## Point defects in crystals that contain selenium, calculated maximum gap near the Fermi level and change in volume per atom

Calculated values (r2SCAN, the unnamed code) of the maximum gap near the Fermi level and change in volume per atom for 15 point defects in crystals that contain selenium follow.

```json
[
  {"crystal": "K3NaSe2O8", "crystal structure": "P-3m1", "defect": "Nb-doped, cell of 42 atoms", "max. gap near the Fermi level (eV)": 4.46, "change in volume (%)": 2.317},
  {"crystal": "Mg2CdSeS2", "crystal structure": "Cmc2_1", "defect": "Au-doped, cell of 36 atoms", "max. gap near the Fermi level (eV)": 1.89, "change in volume (%)": 0.010},
  {"crystal": "ZnCd5Hg2Se8", "crystal structure": "Cm", "defect": "S-doped, cell of 32 atoms", "max. gap near the Fermi level (eV)": 0.65, "change in volume (%)": -0.801},
  {"crystal": "ZnCdSeS", "crystal structure": "R3m", "defect": "Al-doped, cell of 32 atoms", "max. gap near the Fermi level (eV)": 0.92, "change in volume (%)": 1.496},
  {"crystal": "CdSe", "crystal structure": "wurtzite", "defect": "Bi-doped, cell of 36 atoms", "max. gap near the Fermi level (eV)": 1.25, "change in volume (%)": 2.075},
  {"crystal": "Mo3Se4", "crystal structure": "R-3", "defect": "Te-doped, cell of 28 atoms", "max. gap near the Fermi level (eV)": 1.22, "change in volume (%)": 0.576},
  {"crystal": "MgSe", "crystal structure": "zinc blende", "defect": "S-doped, cell of 54 atoms", "max. gap near the Fermi level (eV)": 3.34, "change in volume (%)": -0.541},
  {"crystal": "ZnHg2Se3", "crystal structure": "C2", "defect": "11.1% Al", "max. gap near the Fermi level (eV)": 1.17, "change in volume (%)": -0.824},
  {"crystal": "Zn2TeSe", "crystal structure": "P-4m2", "defect": "S-doped, cell of 32 atoms", "max. gap near the Fermi level (eV)": 1.51, "change in volume (%)": -2.366},
  {"crystal": "Sn2PbTeSe2", "crystal structure": "P2_1", "defect": "Au-doped, cell of 24 atoms", "max. gap near the Fermi level (eV)": 0.68, "change in volume (%)": -1.360},
  {"crystal": "GeSe2", "crystal structure": "I-42d", "defect": "Te-doped, cell of 48 atoms", "max. gap near the Fermi level (eV)": 1.83, "change in volume (%)": 0.946},
  {"crystal": "ZnSe", "crystal structure": "zinc blende", "defect": "Hg-doped, cell of 54 atoms", "max. gap near the Fermi level (eV)": 1.71, "change in volume (%)": 0.997},
  {"crystal": "MgZn4Te2Se3", "crystal structure": "Cm", "defect": "16.7% As", "max. gap near the Fermi level (eV)": 1.73, "change in volume (%)": -0.357},
  {"crystal": "Cs2SeBr6", "crystal structure": "Fm-3m", "defect": "Ba-doped, cell of 36 atoms", "max. gap near the Fermi level (eV)": 1.95, "change in volume (%)": -3.572},
  {"crystal": "NaCrSe2", "crystal structure": "R-3m", "defect": "Sb-doped, cell of 28 atoms", "max. gap near the Fermi level (eV)": 0.72, "change in volume (%)": 1.857}
]
```

Change in volume per atom does not follow maximum gap near the Fermi level in any clear way across these crystals. Maximum gap near the Fermi level ranges from 0.65 eV for S-doped ZnCd5Hg2Se8 to 4.46 eV for Nb-doped K3NaSe2O8.